What follows is a table of band gap, electron affinity and ionisation energy for 10 single layers, computed with the unnamed plane-wave code at the HSE06 level. Structural relaxation was done in a separate, earlier step with r2SCAN+rVV10, and the values here were computed on the resulting structures.

```
crystal	band gap (eV)	electron affinity (eV)	ionisation energy (eV)
MnSb2F12	4.62	5.30	9.92
PdN2O6	3.65	4.67	8.32
CoMoTeO6	3.39	4.49	7.88
ScInTe3	1.27	4.38	5.65
Sn3Se3S	0.79	4.37	5.16
ZnMoO4	4.51	4.28	8.79
Ag2WSe4	1.87	3.71	5.59
WMoTe4	1.49	3.62	5.10
SnTe	1.10	3.20	4.30
PbO	3.34	1.86	5.20
```

As a rule, though not without exceptions, the crystals whose electron affinity is larger are also those whose ionisation energy is higher. Set against ZnMoO4, CoMoTeO6 breaks the pattern: with 4.49 eV its electron affinity is larger than the 4.28 eV of ZnMoO4, but with 7.88 eV its ionisation energy is lower than the 8.79 eV of ZnMoO4. Among the crystals listed, the largest electron affinity belongs to MnSb2F12 (5.30 eV) and the smallest electron affinity to PbO (1.86 eV).